**Table of density of states near the Fermi level and Fermi velocity for crystals that contain gold**

This table covers density of states near the Fermi level and Fermi velocity for 8 crystals that contain gold. The numbers come from calculations. They were run in VASP 6.6.1 with LDA. A separate method was used for the structures. They were relaxed with PBE first. The atomic mass values are not results of the calculations. They follow from the composition in the formula.

| crystal | structure | DOS within 0.2 eV of the Fermi level (states/eV per atom) | mean Fermi velocity (×10⁵ m/s) | mean atomic mass (u) |
|---|---|---|---|---|
| CuAuSn2 | P-3m1 | 0.33 | 11.18 | 124 |
| CuAu | P4/mmm | 0.32 | 11.08 | 130 |
| InCuAu | P3m1 | 0.33 | 9.67 | 125 |
| InAuSn2 | P-3m1 | 0.38 | 8.96 | 137 |
| KNaAu2 | P4/mmm | 0.15 | 6.50 | 114 |
| ScAu2 | I4/mmm | 0.37 | 5.64 | 146 |
| HfAu2 | I4/mmm | 0.52 | 3.08 | 191 |
| NiAgAuPd | Cm | 1.00 | 2.70 | 117 |

The top value of the density of states near the Fermi level belongs to NiAgAuPd: 1.00 states/eV per atom. The bottom value belongs to KNaAu2: 0.15 states/eV per atom. There is an inverse trend here. Where the density of states near the Fermi level is higher, the Fermi velocity is mostly lower. Not every pair fits. CuAuSn2 has the higher density of states near the Fermi level, 0.33 states/eV per atom compared with 0.15 states/eV per atom for KNaAu2. Its Fermi velocity, 11.18 ×10⁵ m/s, is higher than the 6.50 ×10⁵ m/s of KNaAu2.